**Elastic constant C44, elastic constant C13 and longitudinal speed of sound for crystals of four elements**

Listed are 10 crystals of four elements with their elastic constant C44, elastic constant C13 and longitudinal speed of sound, all computed at the PET-MAD-S 1.6 level in UPET.

\begin{tabular}{lrrrr}
\hline
crystal & structure & C44 (GPa) & C13 (GPa) & longitudinal speed of sound (km/s) \\
\hline
Sn2Pb3Se3S2 & R-3m & 39 & 40 & 3.5 \\
Zn2HgTe2S & P3m1 & 19 & 32 & 3.5 \\
Y3GaCdS7 & P6\_3 & 38 & 39 & 4.8 \\
Zn2Hg2SeS3 & P3m1 & 17 & 42 & 3.7 \\
ZrHf2Nb2N5 & I4mm & 55 & 99 & 6.1 \\
Ag2HgSnSe4 & I-42m & 16 & 44 & 3.1 \\
KSr2AsCl2 & P-6m2 & 11 & 13 & 3.7 \\
Mg2Zn2HgSe5 & I-4m2 & 28 & 44 & 4.0 \\
CsGeI2Br & P4/mmm & 10 & 11 & 2.8 \\
Al2In4Sb5P & P3m1 & 19 & 27 & 3.9 \\
\hline
\end{tabular}

The longitudinal speed of sound ranges from 2.8 km/s for CsGeI2Br to 6.1 km/s for ZrHf2Nb2N5. Elastic constant C44 and longitudinal speed of sound tend to rise together: a higher elastic constant C44 mostly means a higher longitudinal speed of sound. The tendency fails for Sn2Pb3Se3S2 compared with Al2In4Sb5P: elastic constant C44 39 GPa against 19 GPa, yet longitudinal speed of sound 3.5 km/s against 3.9 km/s, so its longitudinal speed of sound is lower despite its higher elastic constant C44.